**Survey of density of states near the Fermi level and volume per atom in crystals that contain zinc**

The table below lists the density of states near the Fermi level and volume per atom of 11 crystals that contain zinc, all calculated with PBEsol in VASP.

\begin{tabular}{lrrr}
\hline
crystal & structure & DOS within 0.2 eV of the Fermi level (states/eV per atom) & volume per atom (Å³) \\
\hline
EuZnSn & Immm & 1.4 & 23.757 \\
YZn & CsCl type & 1.2 & 21.830 \\
Mg2Zn & C2/m & 0.4 & 19.242 \\
ZnAl2 & CdI2 type & 0.3 & 15.616 \\
ZrZn2In & P4/mmm & 0.3 & 17.696 \\
ZnCd2Ge & F-43m & 0.3 & 19.409 \\
Zn4CdNiAu2 & R-3m & 0.3 & 14.831 \\
Zn5Cd3 & Pmm2 & 0.3 & 16.933 \\
LiLaZn4Ge4 & P4mm & 0.2 & 18.810 \\
Zn4SnO5 & Imm2 & 0.0 & 12.973 \\
ZnCdO2 & R-3m & 0.0 & 11.338 \\
\hline
\end{tabular}

At the top of the range, the volume per atom of EuZnSn is largest, at 23.757 Å³. At the bottom sits ZnCdO2, with 11.338 Å³. The density of states near the Fermi level and the volume per atom follow each other fairly well. A higher density of states near the Fermi level usually means a larger volume per atom. Compare ZnAl2 with LiLaZn4Ge4: the density of states near the Fermi level is higher for ZnAl2 (0.3 states/eV per atom against 0.2 states/eV per atom), while the volume per atom is smaller (15.616 Å³ against 18.810 Å³).